Calculated formation energy, mean nearest-neighbour distance and maximum zone-centre phonon frequency without LO shift for crystals of three elements

The table below lists the formation energy, mean nearest-neighbour distance and maximum zone-centre phonon frequency without LO shift of 14 crystals of three elements, all calculated with PBE+D3(BJ) in VASP 6.6.1.

| crystal | structure | formation energy (eV/atom) | mean nearest-neighbour distance (Å) | max. phonon at Γ, no LO shift (cm⁻¹) |
|---|---|---|---|---|
| TaSbC2 | R3m | 0.607 | 2.10 | 723 |
| AlB3As4 | Imm2 | 0.559 | 2.01 | 890 |
| InAgSn | half-Heusler | 0.133 | 2.93 | 132 |
| SbAsP2 | P1 | 0.093 | 2.43 | 337 |
| ZnSnN2 | R3m | 0.057 | 2.05 | 617 |
| As2Te2Se | R3m | −0.040 | 2.78 | 209 |
| GaInTe2 | P-3m1 | −0.265 | 2.70 | 244 |
| InSbSe3 | R3m | −0.394 | 2.77 | 204 |
| SbSeBr | Pnma | −0.549 | 2.76 | 213 |
| In4SeS3 | P3m1 | −0.554 | 2.57 | 281 |
| ZnSnO2 | P2_1/m | −1.240 | 2.06 | 570 |
| ZrSeS | P-3m1 | −1.496 | 2.62 | 326 |
| MgSn5O6 | Pmm2 | −1.514 | 2.15 | 604 |
| CaCdCl4 | P2/m | −1.846 | 2.68 | 263 |

The mean nearest-neighbour distance and the maximum zone-centre phonon frequency without LO shift mostly move in opposite directions here, with a larger mean nearest-neighbour distance usually meaning a lower maximum zone-centre phonon frequency without LO shift. Compare TaSbC2 with ZnSnN2: the mean nearest-neighbour distance is 2.10 Å for TaSbC2 and 2.05 Å for ZnSnN2, so TaSbC2 has the larger mean nearest-neighbour distance. Even so, its maximum zone-centre phonon frequency without LO shift of 723 cm⁻¹ is higher than the 617 cm⁻¹ of ZnSnN2. Of the crystals in the table, AlB3As4 has the highest maximum zone-centre phonon frequency without LO shift (890 cm⁻¹) and InAgSn the lowest maximum zone-centre phonon frequency without LO shift (132 cm⁻¹).